The following 13 crystals that contain silver are listed with their minimum optical phonon frequency and effective electron mass, as calculated in VASP with PBEsol.

```
crystal      structure  min. optical phonon at Γ (cm⁻¹)  electron mass (mₑ)
Li3AgSe2          R-3m                            -47.6                 0.4
Ag2HIO            Pnma                            -35.6                 0.3
Ag2SiO3           Cmcm                             17.1                 0.7
Sc3AgAs2Se2      P-4m2                             18.0                 1.3
AgAuO             Cmme                             20.0                 0.4
Ag5PS4Cl2         Amm2                             20.8                 0.2
NaAg2IBr2         P3m1                             33.5                 0.2
AlAgO2        P6_3/mmc                             48.6                 0.5
K4Ag2BiAs         Amm2                             51.3                 0.2
AgCNO              R3m                             52.8                 0.7
Ta2CuAgO6          R32                             53.5                 0.6
ScAgS2            P3m1                             59.8                 0.8
RhAgO2            R-3m                             90.3                 0.4
```

Of the crystals listed, RhAgO2 has the highest minimum optical phonon frequency and Li3AgSe2 the lowest. In this table, effective electron mass does not follow minimum optical phonon frequency in any clear way. Imaginary phonon frequencies appear in the table with a minus sign. A structure with such a frequency is not stable in the form computed. These calculations do not show whether all of these crystals can be made. Some exist only on paper.